**A table of formation energy and mean nearest-neighbour distance for crystals of space group P2 that contain tin**

For 8 crystals of space group P2 that contain tin, the formation energy and mean nearest-neighbour distance were computed with PET-MAD-S 1.6 in UPET, and the results appear in the table. The mean atomic mass in the table was not a result of the calculations. It followed directly from the chemical formula.

```
crystal,formation energy (eV/atom),mean nearest-neighbour distance (Å),mean atomic mass (u)
AuPdSn6Bi2,-0.03,2.848,143
InSn2,0.09,3.026,117
Sn2Pb,0.12,3.082,148
Si10GeSn5,0.13,2.461,59
Sn2Sb,0.14,3.062,120
Si4GeSn3,0.14,2.486,68
GaSn2,0.15,2.866,102
GeSn,0.29,2.781,96
```

The mean nearest-neighbour distance ranged from 2.461 Å for Si10GeSn5 to 3.082 Å for Sn2Pb. Crystals with a higher mean atomic mass mostly had a larger mean nearest-neighbour distance as well. Not every pair followed this tendency. AuPdSn6Bi2 had the higher mean atomic mass (143 u against 117 u for InSn2), yet its mean nearest-neighbour distance was smaller: 2.848 Å against 3.026 Å.